The following table holds calculated mean nearest-neighbour distance and formation energy for 11 crystals of space group Pm. We run all calculations with PBE+D3(BJ) in VASP.

| crystal | mean nearest-neighbour distance (Å) | formation energy (eV/atom) |
|---|---|---|
| InBiSb6Te12 | 3.018 | -0.15 |
| GaGeSnSb3Se8 | 2.695 | -0.19 |
| TaWMo2Te8 | 2.748 | -0.24 |
| HfPdTe2Se2 | 2.631 | -0.62 |
| Hf2Sn2Te5S3 | 2.686 | -0.64 |
| HfPtTeSe3 | 2.591 | -0.71 |
| Hf2Sn2Te3Se2S3 | 2.647 | -0.73 |
| Sn2I3Br3 | 2.886 | -0.78 |
| HfWSe2S2 | 2.494 | -0.92 |
| CrMoS3O3 | 1.856 | -1.00 |
| HfTiSe2S2 | 2.491 | -1.38 |

The table shows a tendency for mean nearest-neighbour distance and formation energy to rise together. The tendency does not hold for Sn2I3Br3 and HfPdTe2Se2. With 2.886 Å against 2.631 Å, Sn2I3Br3 has the larger mean nearest-neighbour distance, yet its formation energy (-0.78 eV/atom) is lower than that of HfPdTe2Se2 (-0.62 eV/atom).

Averaging the formation energy gives -0.93 eV/atom over the 5 crystals that contain sulfur and -0.45 eV/atom over the others. For formation energy, the values run between -1.38 eV/atom for HfTiSe2S2 and -0.15 eV/atom for InBiSb6Te12.